For 19 films with (100) faces that contain oxygen, the mean nearest-neighbour distance and surface energy were obtained from rigid-ion Morse calculations carried out with LAMMPS 22 Jul 2025, and the results are collected in the following table.

| crystal | crystal structure | film | mean nearest-neighbour distance (Å) | surface energy (J/m²) |
|---|---|---|---|---|
| GeO2(100) | Pbcn | 8.7 Å | 1.80 | 2.8 |
| Mg4NiO5(100) | C2/m | 8.6 Å | 1.99 | 2.9 |
| SnO2(100) | Pbcn | 4.7 Å | 1.95 | 2.6 |
| SrZrO3(100) | Pnma | 8.8 Å | 2.15 | 1.9 |
| Mg3Zn2O5(100) | C2/m | 17.5 Å | 2.03 | 2.8 |
| TiSnO4(100) | I-4m2 | 7.8 Å | 1.91 | 1.7 |
| ZnSnO3(100) | C2/m | 12.6 Å | 1.96 | 1.0 |
| ZrTiO4(100) | Pmma | 7.8 Å | 1.93 | 1.7 |
| ZrGeO4(100) | Cmmm | 6.6 Å | 1.90 | 2.2 |
| Al2O3(100) | C2/m | 22.9 Å | 1.74 | 1.7 |
| SiGeO4(100) | P-42_1m | 6.5 Å | 1.69 | 1.9 |
| TiO2(100) | P4_2/mnm | 6.9 Å | 1.86 | 1.8 |
| Mg2ZnO3(100) | P2_1/m | 5.1 Å | 1.92 | 2.5 |
| BaCaZr2O6(100) | Imm2 | 8.9 Å | 2.16 | 2.0 |
| SnSiO4(100) | P-42_1m | 8.9 Å | 1.73 | 1.5 |
| Sc2O3(100) | C2/m | 16.9 Å | 2.08 | 1.7 |
| ZrO2(100) | P2_1/c | 10.1 Å | 2.09 | 2.7 |
| TiSiO4(100) | Cmmm | 15.7 Å | 1.80 | 2.0 |
| GeSnO4(100) | Cmmm | 6.5 Å | 1.86 | 2.0 |

Within this set, the mean nearest-neighbour distance does not follow the surface energy in any recognizable way. The extremes of the mean nearest-neighbour distance in this set are BaCaZr2O6(100), at 2.16 Å, and SiGeO4(100), at 1.69 Å, the former being the largest and the latter the smallest.